Calculated density and mean nearest-neighbour distance of crystals of space group R-3m that contain gold

The table holds calculated density and mean nearest-neighbour distance for 8 crystals of space group R-3m that contain gold. The method was EAM, and the program was LAMMPS. Note the mean atomic mass column. It is taken from the formula, not from the calculations.

\begin{tabular}{lrrr}
\hline
crystal & density (g/cm³) & mean atomic mass (u) & mean nearest-neighbour distance (Å) \\
\hline
Cu4Au & 11.8 & 90.2 & 2.5508 \\
FeAu & 14.8 & 126.4 & 2.6954 \\
CoAu & 15.0 & 128.0 & 2.6808 \\
AuPd3 & 14.0 & 129.1 & 2.7609 \\
Ag3Au & 12.8 & 130.1 & 2.8728 \\
AgAu & 15.1 & 152.4 & 2.8560 \\
Ag2Au5 & 16.9 & 171.5 & 2.8679 \\
AuPt4 & 20.9 & 195.5 & 2.7616 \\
\hline
\end{tabular}

The mean nearest-neighbour distance ranges from 2.5508 Å for Cu4Au to 2.8728 Å for Ag3Au. Sort the crystals by mean atomic mass. The mean nearest-neighbour distance then mostly grows as well. So a higher mean atomic mass tends to mean a larger mean nearest-neighbour distance. The trend fails for AuPt4 and Ag3Au. Their mean atomic mass values are 195.5 u and 130.1 u. Their mean nearest-neighbour distance values are 2.7616 Å and 2.8728 Å. The mean nearest-neighbour distance of AuPt4 is smaller, although its mean atomic mass is higher.